# Calculated ionisation energy, electron affinity and minimum direct gap for films that contain magnesium

I ran PBEsol calculations in SIESTA for 12 films that contain magnesium and collected their ionisation energy, electron affinity and minimum direct gap in the table below. The geometries come from an earlier relaxation with PBE.

| crystal | crystal structure | film | ionisation energy (eV) | electron affinity (eV) | minimum direct gap (eV) |
|---|---|---|---|---|---|
| MgZrO3(11-20) | R3c | 5.3 Å | 6.1 | 1.85 | 4.30 |
| CaMgH4(001) | P2_1/m | 12.0 Å | 4.7 | 2.12 | 3.35 |
| MgScGaO4(11-20) | R3m | 8.3 Å | 5.7 | 2.64 | 3.10 |
| Mg2SeS(11-20) | P3m1 | 10.3 Å | 6.1 | 3.14 | 2.97 |
| MgTiO3(11-20) | R-3 | 10.2 Å | 6.7 | 3.84 | 2.84 |
| Mg4TeSe3(11-20) | R3m | 8.7 Å | 5.8 | 3.35 | 2.40 |
| MgZnO2(11-20) | R3m | 9.8 Å | 5.3 | 3.41 | 2.01 |
| MgZn4Te4Se(100) | Imm2 | 8.7 Å | 5.4 | 3.52 | 1.86 |
| MgSiP2(010) | Pna2_1 | 4.0 Å | 5.8 | 4.12 | 1.70 |
| Mg3CdO4(010) | C2/m | 6.2 Å | 4.5 | 3.55 | 0.93 |
| MgZrN2(11-20) | R-3m | 8.0 Å | 3.5 | 2.77 | 0.76 |
| MgGeP2(110) | I-42d | 6.2 Å | 5.1 | 4.60 | 0.52 |

Of all entries, MgGeP2(110) comes out with the largest electron affinity (4.60 eV). The smallest electron affinity is that of MgZrO3(11-20), at 1.85 eV. As a rule in this table, a larger electron affinity goes together with a smaller minimum direct gap. One pair that does not fit is MgTiO3(11-20) (electron affinity 3.84 eV, minimum direct gap 2.84 eV) and MgZrN2(11-20) (electron affinity 2.77 eV, minimum direct gap 0.76 eV). The electron affinity of MgTiO3(11-20) is larger, and still its minimum direct gap is larger.